# Effective electron mass and density of crystals of three elements

For 10 crystals of three elements, the table gives effective electron mass and density as calculated with PBEsol in Quantum ESPRESSO 7.5.

\begin{tabular}{lrrr}
\hline
crystal & structure & electron mass (mₑ) & density (g/cm³) \\
\hline
ZnCd4Se5 & I-4m2 & 0.05 & 5.6 \\
MnCdS2 & R3m & 0.08 & 4.2 \\
AlIn2N3 & P-3m1 & 0.14 & 7.4 \\
RbAgI2 & P-3m1 & 0.23 & 5.2 \\
Mg2Zn3O5 & Imm2 & 0.24 & 4.6 \\
Rb3BrO & Pm-3m & 0.29 & 3.6 \\
SiGeO4 & P-42\_1m & 0.34 & 5.3 \\
ScInO3 & R3 & 0.41 & 5.4 \\
LiCrO2 & R-3m & 1.15 & 4.3 \\
Hf3TiO8 & Pm-3m & 1.47 & 9.6 \\
\hline
\end{tabular}

No clear link between density and effective electron mass appears in these data.